Here 13 crystals of space group R3m that contain carbon are set side by side by their Fermi velocity and basal-plane Drude plasma energy. Every value was computed with PBEsol using VASP.

\begin{tabular}{lrr}
\hline
crystal & mean Fermi velocity (×10⁵ m/s) & basal-plane Drude plasma energy (eV) \\
\hline
TiCrCN & 2.321 & 4.622 \\
TiWC & 2.683 & 3.141 \\
NbCrCN & 3.415 & 4.946 \\
WSiC2 & 3.428 & 3.879 \\
TiTaC & 3.613 & 4.304 \\
NbSnC2 & 4.360 & 3.392 \\
TiVCN & 4.374 & 5.453 \\
WMoC & 5.866 & 6.654 \\
Hf2InC & 6.207 & 4.679 \\
TiNbCN & 6.407 & 7.094 \\
HfTaCN & 7.824 & 7.633 \\
TaNbCN & 7.865 & 7.992 \\
ZrHfCN & 8.507 & 6.645 \\
\hline
\end{tabular}

TiWC has the lowest basal-plane Drude plasma energy in the table (3.141 eV), and TaNbCN the highest (7.992 eV). In most cases, the crystals with the higher Fermi velocity are also the ones with the higher basal-plane Drude plasma energy.

NbSnC2 and TiCrCN go against the tendency: NbSnC2 has the higher Fermi velocity of the two (4.360 ×10⁵ m/s against 2.321 ×10⁵ m/s), while its basal-plane Drude plasma energy is lower (3.392 eV against 4.622 eV). A mean basal-plane Drude plasma energy of 6.341 eV for the 7 crystals that contain nitrogen stands against 4.341 eV for all the others.